# Calculated band gap, density and volume per atom of crystals of three elements

Calculated values of the band gap, density and volume per atom are given below for 9 crystals of three elements. They were obtained with r2SCAN, using VASP.

| crystal | band gap (eV) | density (g/cm³) | volume per atom (Å³) |
|---|---|---|---|
| Cs3CuO (P6_3/mmc) | 1.70 | 4.0 | 39.6 |
| YbPdPt4 (Cmmm) | 0.00 | 16.4 | 17.9 |
| Ti3Cu5Mo2 (P3m1) | 0.00 | 7.7 | 14.2 |
| Si2PbN4 (P2_1/m) | 1.28 | 5.9 | 12.9 |
| Cu6Sb3As (R-3m) | 0.00 | 6.8 | 19.9 |
| HgZnTe2 (R3m) | 0.25 | 6.8 | 32.0 |
| Hf3Nb5C8 (Amm2) | 0.00 | 9.8 | 11.7 |
| Ge4PbO9 (C2) | 4.34 | 6.0 | 12.8 |
| Rb4HgP2 (R-3m) | 1.06 | 3.6 | 40.3 |

The band gap and the density are broadly related in the opposite sense, a larger band gap usually going with a lower density. The tendency does not hold for Ge4PbO9 and Rb4HgP2. Here Ge4PbO9 has the larger band gap (4.34 eV, against 1.06 eV for Rb4HgP2), but its density, 6.0 g/cm³, is higher than the 3.6 g/cm³ found for Rb4HgP2.